**Density of states near the Fermi level, band gap and energy above the bulk of sheets that contain iodine**

The table below holds density of states near the Fermi level, band gap and energy above the bulk for 11 sheets that contain iodine. All values were calculated with PBE+D3(BJ) using GPAW.

```json
[
  {"crystal": "Hf2As2IBr", "form": "2 layers", "DOS within 0.2 eV of the Fermi level (states/eV per atom)": 0.09, "band gap (eV)": 0.0, "energy above the bulk (J/m²)": 0.34},
  {"crystal": "LaI2", "form": "2 layers", "DOS within 0.2 eV of the Fermi level (states/eV per atom)": 0.39, "band gap (eV)": 0.0, "energy above the bulk (J/m²)": 0.35},
  {"crystal": "CaNiPI", "form": "single layer", "DOS within 0.2 eV of the Fermi level (states/eV per atom)": 0.81, "band gap (eV)": 0.0, "energy above the bulk (J/m²)": 0.39},
  {"crystal": "WMoAs2I2", "form": "single layer", "DOS within 0.2 eV of the Fermi level (states/eV per atom)": 0.43, "band gap (eV)": 0.0, "energy above the bulk (J/m²)": 0.59},
  {"crystal": "W4As3Te2I3", "form": "2 layers", "DOS within 0.2 eV of the Fermi level (states/eV per atom)": 0.46, "band gap (eV)": 0.0, "energy above the bulk (J/m²)": 0.60},
  {"crystal": "Fe2AsI", "form": "single layer", "DOS within 0.2 eV of the Fermi level (states/eV per atom)": 0.61, "band gap (eV)": 0.0, "energy above the bulk (J/m²)": 0.65},
  {"crystal": "RhAsI", "form": "single layer", "DOS within 0.2 eV of the Fermi level (states/eV per atom)": 0.70, "band gap (eV)": 0.0, "energy above the bulk (J/m²)": 0.79},
  {"crystal": "PtPI", "form": "2 layers", "DOS within 0.2 eV of the Fermi level (states/eV per atom)": 0.43, "band gap (eV)": 0.0, "energy above the bulk (J/m²)": 0.81},
  {"crystal": "IrAsI", "form": "4 layers", "DOS within 0.2 eV of the Fermi level (states/eV per atom)": 0.54, "band gap (eV)": 0.0, "energy above the bulk (J/m²)": 0.82},
  {"crystal": "TaMoAs2I2", "form": "2 layers", "DOS within 0.2 eV of the Fermi level (states/eV per atom)": 0.41, "band gap (eV)": 0.0, "energy above the bulk (J/m²)": 0.93},
  {"crystal": "MoPI", "form": "4 layers", "DOS within 0.2 eV of the Fermi level (states/eV per atom)": 0.36, "band gap (eV)": 0.0, "energy above the bulk (J/m²)": 1.30}
]
```

No clear relation between energy above the bulk and density of states near the Fermi level in this table. Crystals that contain molybdenum: 3, mean energy above the bulk 0.94 J/m². All others: mean 0.59 J/m². Range of energy above the bulk: from 0.34 J/m² for Hf2As2IBr to 1.30 J/m² for MoPI.